We calculated the volume per atom and elastic constant C33 of 9 crystals of space group P3m1 with SevenNet-0, using SevenNet. The table collects the results.

```
crystal     volume per atom (Å³)  C33 (GPa)
NiPtGe3                    16.44      128.4
Zn6Hg2SeS7                 22.22      112.6
Co6Ni5Ru3                  11.68      324.4
TiNbMoN3                   10.30      208.7
Al2GaBSb4                  26.76      100.8
CoPtAsI                    19.63      194.1
GaCuO2                     12.31      150.3
Cd6TeSe5                   30.95       65.6
AlCoAg                     14.13      225.1
```

The volume per atom ranges from 10.30 Å³ for TiNbMoN3 up to 30.95 Å³ for Cd6TeSe5. Crystals with a larger volume per atom mostly have a lower elastic constant C33. Co6Ni5Ru3 and TiNbMoN3 go against this. Co6Ni5Ru3 has the larger volume per atom, 11.68 Å³ to 10.30 Å³, while its elastic constant C33 of 324.4 GPa is higher than the 208.7 GPa of TiNbMoN3.